Calculated values of outward shift of the neighbours and maximum shift of a host atom for 12 point defects in crystals that contain selenium follow. Method: PET-MAD-S 1.6. Program: UPET.

| crystal | crystal structure | defect | mean outward shift of neighbours (Å) | max. shift of a host atom (Å) |
|---|---|---|---|---|
| LuYSe2F2 | R-3m | F vacancy, cell of 23 atoms | -0.2 | 0.60 |
| GaCu2BSe4 | I-4 | Ga vacancy, cell of 31 atoms | -0.1 | 0.15 |
| ZnCd2TeSe2 | P3m1 | Se vacancy (next to 3 Cd and 1 Zn), cell of 23 atoms | -0.1 | 1.07 |
| Ge2SnTe2Se | P3m1 | Ge-on-Se antisite, cell of 24 atoms | -0.1 | 0.13 |
| WTeSe | – | Te vacancy, sheet, cell of 35 atoms | -0.1 | 0.26 |
| Cd2SeS | P4/mmm | S-on-Se antisite, cell of 32 atoms | -0.1 | 0.06 |
| SnPb4Se5 | R-3m | Se vacancy (site 1 of 3), cell of 29 atoms | 0.0 | 0.32 |
| AlCuSeS | Cm | S-on-Se antisite, −2.25% biaxial strain in the (11-20) plane, cell of 36 atoms | 0.0 | 0.14 |
| MgSe | rock salt | Mg vacancy, cell of 31 atoms | 0.1 | 0.07 |
| Bi3SbTe5Se | – | Se-on-Bi antisite (site 1 of 3), sheet, cell of 20 atoms | 0.1 | 0.94 |
| Cd4SeS3 | P3m1 | Se-on-S antisite (site 1 of 3), cell of 32 atoms | 0.1 | 0.09 |
| HfTeSe | – | Se vacancy, sheet, cell of 35 atoms | 0.4 | 0.43 |

The largest maximum shift of a host atom belongs to the Se vacancy in ZnCd2TeSe2 (1.07 Å), the smallest maximum shift of a host atom to the S-on-Se antisite in Cd2SeS (0.06 Å). No clear link between maximum shift of a host atom and outward shift of the neighbours appears here. Averaged over the 5 crystals that contain tellurium, the maximum shift of a host atom is 0.57 Å. Over the others it is 0.20 Å.